For 6 crystals of space group Ama2, band gaps were calculated with GPAW at the HSE06@PBE level, and the results are collected below. The crystal structures used here had been relaxed beforehand with PBE. The column of mean atomic masses follows from each formula and needs no calculation.

| crystal | band gap (eV) | mean atomic mass (u) |
|---|---|---|
| Ba2SnS4 | 3.4 | 74.52 |
| Sr2SnS4 | 3.4 | 60.31 |
| ZnGa2S4 | 2.4 | 47.58 |
| Ca2SnS4 | 3.4 | 46.73 |
| MgSnO2 | 1.7 | 43.75 |
| MgZnO2 | 3.5 | 30.42 |

In this table, mean atomic mass and band gap show no clear relation to each other. Among these crystals, MgZnO2 has the largest band gap (3.5 eV) and MgSnO2 the smallest (1.7 eV).